Mean nearest-neighbour distance and effective electron mass in crystals that contain arsenic

For 14 crystals that contain arsenic I computed the mean nearest-neighbour distance and effective electron mass using PBE as implemented in VASP. The values are collected below.

| crystal | structure | mean nearest-neighbour distance (Å) | electron mass (mₑ) |
|---|---|---|---|
| Tl3As5O9 | P31m | 1.92 | 1.17 |
| Al3In2As3N8 | Pm | 1.95 | 0.46 |
| Ga5AsP4 | Imm2 | 2.39 | 0.08 |
| AlGaAsP | R3m | 2.42 | 0.11 |
| Al2GaAs2P | P3m1 | 2.43 | 0.09 |
| Al2In3As2P3 | Cm | 2.46 | 0.07 |
| AlGaIn2As2P2 | P1 | 2.47 | 0.05 |
| Ga3AlAs4 | P-43m | 2.48 | 0.03 |
| AlGa5As6 | C222 | 2.49 | 0.03 |
| Li4Zn4AsP3 | P-43m | 2.51 | 0.25 |
| Al3In3As5P | P3m1 | 2.51 | 0.05 |
| Al5Sb3As2 | R3m | 2.58 | 0.09 |
| CsRbPdBiAs | Amm2 | 3.00 | 0.25 |
| K2Ca2AsP | P4mm | 3.04 | 0.26 |

As far as I can tell, the mean nearest-neighbour distance and the effective electron mass vary independently in this table. A similar mean nearest-neighbour distance does not mean a similar effective electron mass here: Tl3As5O9 has 1.92 Å and 1.17 mₑ, Al3In2As3N8 has 1.95 Å and 0.46 mₑ. The mean nearest-neighbour distance ranges from 1.92 Å for Tl3As5O9 to 3.04 Å for K2Ca2AsP.